Computed mean nearest-neighbour distance, density and band gap for crystals of space group C2/m

Below are mean nearest-neighbour distance, density and band gap of 11 crystals of space group C2/m. The values come from HISS calculations run in the unnamed plane-wave code.

\begin{tabular}{lrrr}
\hline
crystal & mean nearest-neighbour distance (Å) & density (g/cm³) & band gap (eV) \\
\hline
LaYO3 & 2.2929 & 6.14 & 6.2 \\
GdGaO3 & 2.0079 & 7.19 & 5.7 \\
Ga2O3 & 1.8497 & 6.03 & 5.5 \\
Nb2O5 & 1.8380 & 4.60 & 4.6 \\
AlGa2Cu3O6 & 1.8755 & 5.97 & 3.8 \\
Sc2Ga2InN5 & 2.1347 & 6.47 & 3.8 \\
Pd3PtSi8 & 2.3817 & 6.59 & 0.0 \\
TaIr5 & 2.7000 & 22.00 & 0.0 \\
Ti2NiS4 & 2.3329 & 4.22 & 0.0 \\
TaPd5 & 2.7116 & 13.14 & 0.0 \\
NiCuAg2Sn4 & 2.6128 & 8.32 & 0.0 \\
\hline
\end{tabular}

Crystals with a larger band gap mostly have a smaller mean nearest-neighbour distance. The tendency does not hold for LaYO3 and Nb2O5. Despite a larger band gap (6.2 eV against 4.6 eV), LaYO3 has a larger mean nearest-neighbour distance, 2.2929 Å against 1.8380 Å. The largest mean nearest-neighbour distance in the table belongs to TaPd5 (2.7116 Å), the smallest to Nb2O5 (1.8380 Å).